Results for crystals of three elements: effective hole mass and effective electron mass

The table that follows gives calculated values of effective hole mass and effective electron mass for 7 crystals of three elements. All calculations were run in VASP with mTASK. For the structures themselves, a prior relaxation with r2SCAN was used.

```
crystal     structure  hole mass (mₑ)  electron mass (mₑ)
In3Sb2P          Imm2           0.080                0.04
HfRhBi   half-Heusler           0.181                0.12
Al2TeC          I-42d           0.442                0.27
HfRhP    half-Heusler           0.264                0.30
Zn3BeS4         P-43m           0.507                0.40
Al2SeS2          Imm2           0.864                0.41
LiTaO2       P6_3/mmc           0.661                1.45
```

A larger effective electron mass generally goes along with a larger effective hole mass in this table. Counter to this trend, the effective electron mass of HfRhP (0.30 mₑ) is larger than that of Al2TeC (0.27 mₑ), and yet the effective hole mass of HfRhP (0.264 mₑ) is smaller than that of Al2TeC (0.442 mₑ). The effective electron mass ranges from 0.04 mₑ for In3Sb2P to 1.45 mₑ for LiTaO2.